The table below gives volume per atom and lattice parameter c for 12 crystals of space group P4_2/n, all calculated with PBE+U using VASP.

| crystal | volume per atom (Å³) | c (Å) |
|---|---|---|
| EuAg4C4 | 17.4 | 4.24 |
| EuRe4B4 | 13.2 | 4.24 |
| EuIr4B4 | 13.2 | 3.98 |
| GdIr4B4 | 13.0 | 3.99 |
| EuOs4B4 | 13.0 | 4.02 |
| GdIr4C4 | 12.8 | 4.17 |
| GdOs4B4 | 12.8 | 4.02 |
| GdRu4B4 | 12.5 | 4.03 |
| EuMn4B4 | 11.2 | 3.92 |
| EuFe4B4 | 10.6 | 3.82 |
| GdFe4B4 | 10.3 | 3.81 |
| GdFe4C4 | 9.8 | 3.59 |

The largest volume per atom in the table belongs to EuAg4C4 (17.4 Å³), the smallest to GdFe4C4 (9.8 Å³). Crystals with a larger volume per atom mostly have a larger lattice parameter c as well, though not in every case. EuIr4B4 does not fit the trend. Compared with GdIr4C4, its volume per atom is larger (13.2 Å³ against 12.8 Å³), while its lattice parameter c is smaller (3.98 Å against 4.17 Å).